Crystals of three elements: volume per atom and formation energy

For 8 crystals of three elements, the volume per atom and formation energy were computed with PBE, using GPAW 26.7.0. The results are given in the table.

| crystal | volume per atom (Å³) | formation energy (eV/atom) |
|---|---|---|
| BaReH9 (P6_3/mmc) | 10.387 | -0.2771 |
| Ta2SiN (P4/mmm) | 14.027 | 0.0131 |
| Zr3TaC4 (P-6m2) | 14.720 | -0.6334 |
| GaAl3As4 (Pm-3m) | 18.942 | -0.1624 |
| MgAg4Sn (F-43m) | 20.155 | -0.0458 |
| Ga5Sb4As (Imm2) | 28.699 | -0.1936 |
| K2NaCl3 (P-3m1) | 28.813 | -1.9368 |
| KBa6Sc (P-6m2) | 56.130 | 0.2301 |

Of all the crystals listed, KBa6Sc has the largest volume per atom, at 56.130 Å³. The smallest value belongs to BaReH9, at 10.387 Å³. Sorting the table by formation energy does not bring the volume per atom into any recognizable order. One should expect slightly too large volumes from PBE, and therefore slightly too low densities.